Films that contain gallium compared by work function and density of states near the Fermi level

The 6 films that contain gallium in the table below are compared by their work function and density of states near the Fermi level. Every entry is a calculated value, obtained with optB88-vdW as implemented in CP2K. Relaxation of the crystal structures preceded these calculations and was carried out with PBEsol.

| crystal | crystal structure | film | work function (eV) | DOS within 0.2 eV of the Fermi level (states/eV per atom) |
|---|---|---|---|---|
| GaRu3(0001) | P6_3/mmc | 10.8 Å | 5.01 | 1.3 |
| AlGaPt2(110) | – | 9 Å, Ga at the surface | 4.90 | 0.4 |
| Sc2TaNbGa4(110) | – | 8 Å, Ta at the surface | 3.97 | 0.8 |
| ScNbGa2(110) | – | 8 Å, Nb at the surface | 3.95 | 0.8 |
| Sc2TiNbGa4(110) | – | 8 Å, Ti at the surface | 3.87 | 0.9 |
| Sc2HfNbGa4(110) | – | 8 Å, Hf at the surface | 3.80 | 0.8 |

The spread in work function is bounded by Sc2HfNbGa4(110), at 3.80 eV, and GaRu3(0001), at 5.01 eV. Knowing the work function of one of these crystals says little about its density of states near the Fermi level.